**Computed effective electron mass and band gap of selected crystals that contain hafnium**

Listed here are 7 crystals that contain hafnium with their effective electron mass and band gap. The values were calculated with LDA, using VASP. The calculations start from structures relaxed beforehand with PBE. The mean atomic mass is not a calculated result but follows directly from the formula.

| crystal | structure | mean atomic mass (u) | electron mass (mₑ) | band gap (eV) |
|---|---|---|---|---|
| Hf3N4 | Fd-3m | 84 | 0.3 | 0.8 |
| BaSrHf2O6 | P4/mmm | 68 | 0.5 | 3.4 |
| ZrHfSn2O8 | Cmm2 | 53 | 0.4 | 2.4 |
| Zr4HfO10 | I4/m | 47 | 0.8 | 3.2 |
| ZrHfSiGeO8 | P2 | 42 | 0.7 | 3.2 |
| ZrHfTi2O8 | P2 | 41 | 0.7 | 2.7 |
| ZrHfSi2O8 | P2 | 38 | 1.6 | 3.5 |

In this table the largest effective electron mass belongs to ZrHfSi2O8 (1.6 mₑ) and the smallest to Hf3N4 (0.3 mₑ). Crystals with a higher mean atomic mass tend to have a smaller effective electron mass, although the relation is not strict. One exception is Zr4HfO10: its mean atomic mass of 47 u is higher than the 41 u of ZrHfTi2O8, but its effective electron mass, 0.8 mₑ, is larger than that of ZrHfTi2O8, 0.7 mₑ.